These are my r2SCAN results from the unnamed code for 9 crystals of two elements, listing the product of resistivity and mean free path, density of states near the Fermi level and Drude plasma energy of each.

| crystal | resistivity × mean free path (×10⁻¹⁶ Ω m²) | DOS within 0.2 eV of the Fermi level (states/eV per atom) | Drude plasma energy (eV) |
|---|---|---|---|
| V3W (Fm-3m) | 4.3 | 1.3 | 7.857 |
| IrRu (P4/nmm) | 4.2 | 0.9 | 9.648 |
| Ta3W2 (I4/mmm) | 6.5 | 0.8 | 7.133 |
| IrRu5 (P-6m2) | 5.1 | 0.8 | 8.263 |
| LaAl2 (cubic Laves) | 16.4 | 0.6 | 3.787 |
| YSi (Cmcm) | 17.7 | 0.5 | 3.796 |
| AlAg (I4_1/amd) | 8.6 | 0.3 | 8.082 |
| Si2N (rutile) | 18.9 | 0.2 | 4.952 |
| ScAs (rock salt) | 52.6 | 0.1 | 2.591 |

Of all the entries, V3W comes out with the highest density of states near the Fermi level (1.3 states/eV per atom), while the lowest density of states near the Fermi level belongs to ScAs (0.1 states/eV per atom). As a rough trend, the entries with a larger product of resistivity and mean free path have a lower density of states near the Fermi level. One case that doesn't fit is V3W compared with IrRu. The product of resistivity and mean free path of V3W is 4.3 ×10⁻¹⁶ Ω m² and that of IrRu is 4.2 ×10⁻¹⁶ Ω m², but the density of states near the Fermi level of V3W (1.3 states/eV per atom) is higher than the 0.9 states/eV per atom of IrRu.